### Table of formation energy and effective hole mass for crystals that contain arsenic

Below are 10 crystals that contain arsenic with their formation energy and effective hole mass. The values come from calculations with PBEsol+D3(BJ), run in SIESTA 5.4.2. The mean atomic mass is not a calculated result. It follows from the formula.

| crystal | structure | formation energy (eV/atom) | mean atomic mass (u) | hole mass (mₑ) |
|---|---|---|---|---|
| Al3In2Sb2As3 | Cm | −0.1553 | 78 | 0.136 |
| AlGa6Sb2As5 | Cm | −0.2147 | 76 | 0.075 |
| ZnCdAsI | P3m1 | −0.2318 | 95 | 0.141 |
| In7As3P4 | Cm | −0.1316 | 82 | 0.075 |
| Al4GaAs3P2 | I-4m2 | −0.3959 | 46 | 0.250 |
| AlIn2As2P | Imm2 | −0.2313 | 73 | 0.125 |
| Al3As2P | Imm2 | −0.4227 | 44 | 0.274 |
| MgZnGe2As4 | I-4 | −0.1003 | 67 | 0.084 |
| Al5As2P3 | R3m | −0.4499 | 38 | 0.303 |
| K5AuAsP | P6_3mc | −0.4650 | 62 | 2.091 |

The effective hole mass and the formation energy tend to run opposite. A larger effective hole mass usually comes with a lower formation energy. MgZnGe2As4 and AlGa6Sb2As5 go against this. The effective hole mass of MgZnGe2As4 is larger, 0.084 mₑ against 0.075 mₑ. Yet its formation energy is higher, −0.1003 eV/atom against −0.2147 eV/atom.